Results for films with (001) faces, work function, net spin moment per atom and mean nearest-neighbour distance

The table below lists the work function, net spin moment per atom and mean nearest-neighbour distance of 10 films with (001) faces, all calculated with PBEsol in VASP.

| crystal | crystal structure | film | work function (eV) | net moment per atom (μB) | mean nearest-neighbour distance (Å) |
|---|---|---|---|---|---|
| EuS(001) | rock salt | 8.6 Å | 2.537 | 3.5 | 2.8228 |
| GdP(001) | rock salt | 14.1 Å | 4.033 | 3.5 | 2.7988 |
| MnS(001) | – | 12 Å, Mn at the surface | 4.042 | 2.1 | 2.4369 |
| CrSb2(001) | Pnnm | 4.7 Å | 4.108 | 1.1 | 2.6225 |
| Ta3Fe(001) | – | 13 Å, Fe at the surface | 4.322 | 0.4 | 2.6892 |
| Co3Pd2(001) | – | 8 Å, Pd at the surface | 4.513 | 1.2 | 2.4413 |
| Ni4Pd(001) | C2/m | 10.6 Å | 4.753 | 0.6 | 2.4283 |
| Fe3CoB4(001) | – | 8 Å, Co at the surface | 5.060 | 0.6 | 1.8994 |
| NiCu(001) | C2/m | 3.8 Å | 5.159 | 0.1 | 2.4205 |
| CoPt(001) | – | 9 Å, Pt at the surface | 5.354 | 1.2 | 2.5287 |

As a rough rule in this table, the work function is smaller for crystals whose net spin moment per atom is larger, although not every pair follows it. The trend breaks for CoPt(001) relative to Ta3Fe(001), where a larger net spin moment per atom (1.2 μB rather than 0.4 μB) comes with a work function that is larger, namely 5.354 eV rather than 4.322 eV.